**Results for crystals that contain nitrogen: effective hole mass, minimum direct gap, density and mean nearest-neighbour distance**

For 9 crystals that contain nitrogen, the effective hole mass, minimum direct gap, density and mean nearest-neighbour distance come from calculations with TM in VASP. The table collects them.

```
crystal,structure,hole mass (mₑ),minimum direct gap (eV),density (g/cm³),mean nearest-neighbour distance (Å)
MgCN2,R-3m,1.16,4.671,2.49,1.47
AlN,wurtzite,0.69,4.288,3.27,1.89
ScAl5N6,P3m1,1.39,2.918,3.31,1.91
ScGa5N6,P3m1,0.53,1.962,5.51,1.97
InSiCN,P3m1,0.53,1.584,5.60,1.89
ScIn2N3,Immm,0.44,1.348,7.13,2.28
Sc2AlInN4,Cmmm,0.30,0.997,5.43,2.17
YSc2InN4,Cmmm,0.45,0.826,5.77,2.31
B2PN,P-4m2,0.26,0.380,3.21,1.73
```

The effective hole mass ranges from 0.26 mₑ for B2PN to 1.39 mₑ for ScAl5N6. In general, a larger minimum direct gap goes with a larger effective hole mass. An exception to the trend: MgCN2 has a larger minimum direct gap than ScAl5N6 (4.671 eV against 2.918 eV), but a smaller effective hole mass (1.16 mₑ against 1.39 mₑ). The 4 crystals that contain indium have a mean effective hole mass of 0.43 mₑ. The others have a mean of 0.81 mₑ. The calculations give no answer on whether all these crystals can be made. Some of them are only hypothetical.